This table collects calculated net spin moment per atom and degree of spin polarisation near the Fermi level for 13 crystals of three elements, obtained with revTPSS in VASP 6.6.1. The structures were not relaxed with the method used here but with PBEsol. The mean atomic mass column is derived from the formula, not from the calculations.

```
crystal    structure  mean atomic mass (u)  net moment per atom (μB)  degree of spin polarisation (%)
MgCuF4          Cmmm                    27                       0.2                            100.0
Pr2CuO4       I4/mmm                    58                       0.5                             92.6
Mn5Co4Pt      P4/mmm                    71                       2.1                             82.9
NbVO4           Cmmm                    35                       0.3                             79.6
CoNiPd          I4mm                    75                       1.0                             76.8
CoNiPd          P3m1                    75                       0.9                             70.9
Mn3Co3Sn2      P-4m2                    72                       1.6                             70.2
Co2NiPd2         R3m                    78                       0.9                             61.8
SrRuO3        I4/mcm                    47                       0.4                             51.8
AlNi6Au       P4/mmm                    72                       0.3                             50.8
CaRuO3        I4/mcm                    38                       0.1                             38.3
FeCoPt2       P4/mmm                   126                       1.4                             27.5
VMoN2         P4/mmm                    44                       0.1                             13.4
```

Crystals with a larger net spin moment per atom tend to have a higher mean atomic mass. Compared with Co2NiPd2, Mn5Co4Pt goes against the tendency. Its net spin moment per atom is larger (2.1 μB against 0.9 μB), but its mean atomic mass is lower (71 u against 78 u). Crystals that contain cobalt, 6 in number, have a mean net spin moment per atom of 1.3 μB, while the rest average 0.3 μB.